The following table covers 13 crystals with the half-Heusler structure. Their elastic constant C44, volume per atom and Poisson's ratio are not measured values but results of PET-OMat-S calculations that I carried out with UPET.

```
crystal  C44 (GPa)  volume per atom (Å³)  Poisson's ratio
HfAlAu        56.0                 20.66            0.329
VFeSb         44.0                 16.15            0.321
CuAgPt        22.1                 17.05            0.416
AlGaAu        21.7                 19.03            0.422
AlGaCu        37.9                 16.11            0.335
NiSiGe        28.3                 14.51            0.394
TaFeSb        64.7                 17.58            0.300
HfPdGe        69.1                 19.28            0.318
YbNiSb        55.8                 20.59            0.235
DyPtBi        46.4                 25.51            0.279
HfAlPd         5.5                 19.84            0.455
InAuSn        14.9                 25.55            0.366
NbFeSb        70.2                 17.65            0.247
```

Among these crystals, the Poisson's ratio reaches its maximum of 0.455 for HfAlPd and its minimum of 0.235 for YbNiSb. Crystals with a higher elastic constant C44 mostly have a lower Poisson's ratio. HfPdGe does not fit this tendency: its elastic constant C44 is higher than that of YbNiSb (69.1 GPa against 55.8 GPa), yet its Poisson's ratio is higher (0.318 against 0.235).